Here 8 films with (11-20) faces that contain rhodium are set out with their work function and density of states near the Fermi level. None of these figures is measured: each was computed with PBE in Quantum ESPRESSO 7.5.

| crystal | crystal structure | film | work function (eV) | DOS within 0.2 eV of the Fermi level (states/eV per atom) |
|---|---|---|---|---|
| Al4CoRh(11-20) | R-3m | 6.1 Å | 4.356 | 0.597 |
| Co2Rh(11-20) | CdI2 type | 6.5 Å | 4.413 | 1.296 |
| CoRh(11-20) | WC type | 8.0 Å | 4.419 | 1.347 |
| RhRu(11-20) | R-3m | 6.7 Å | 4.387 | 1.591 |
| Rh2Mo(11-20) | – | 8 Å, Mo at the surface | 4.027 | 1.758 |
| PdRh2(11-20) | – | 8 Å, Pd at the surface | 4.769 | 1.942 |
| Rh(11-20) | hcp | 5.5 Å | 4.656 | 2.094 |
| PtRh(11-20) | R-3m | 5.5 Å | 5.113 | 2.127 |

Crystals with a higher density of states near the Fermi level tend, on the whole, to have a larger work function as well. This does not hold for every pair. Although the density of states near the Fermi level of Rh2Mo(11-20) (1.758 states/eV per atom) is higher than that of Co2Rh(11-20) (1.296 states/eV per atom), the work function of Rh2Mo(11-20) is smaller: 4.027 eV against 4.413 eV. Splitting the table, the mean density of states near the Fermi level is 1.080 states/eV per atom for the 3 crystals that contain cobalt and 1.902 states/eV per atom for the remaining ones.